We calculate the minimum direct gaps of 13 crystals that contain oxygen with RPBE in GPAW 26.7.0, and the following table reports the results. A relaxation with PBEsol precedes these calculations and fixes the crystal structures. The mean atomic mass does not come from the calculations. It follows directly from the formula.

| crystal | minimum direct gap (eV) | mean atomic mass (u) |
|---|---|---|
| Li7VO6 (R3) | 1.87 | 14.0 |
| SiO2 (P3_221) | 6.22 | 20.0 |
| Ca2ScNbO6 (P4/mmm) | 1.47 | 31.4 |
| AlGa3O6 (R3) | 3.63 | 33.2 |
| SnSiO4 (P-42_1m) | 2.15 | 35.1 |
| LuNbSi2O8 (I-4m2) | 3.00 | 37.7 |
| NaLiTaNbO6 (R3) | 4.28 | 40.0 |
| ZrHfTiO6 (P3m1) | 2.12 | 46.0 |
| LuGa2InO6 (P-3m1) | 1.92 | 52.5 |
| AuSbTe2O8 (P2) | 0.80 | 58.5 |
| HfO2 (Pbcn) | 4.88 | 70.2 |
| In2Au2S3O3 (C2) | 0.99 | 76.8 |
| ZrHfPb2O6 (Fm-3m) | 2.51 | 78.0 |

The data reveal no systematic link between the mean atomic mass and the minimum direct gap. Among these crystals, SiO2 has the largest minimum direct gap, 6.22 eV, and AuSbTe2O8 the smallest, 0.80 eV.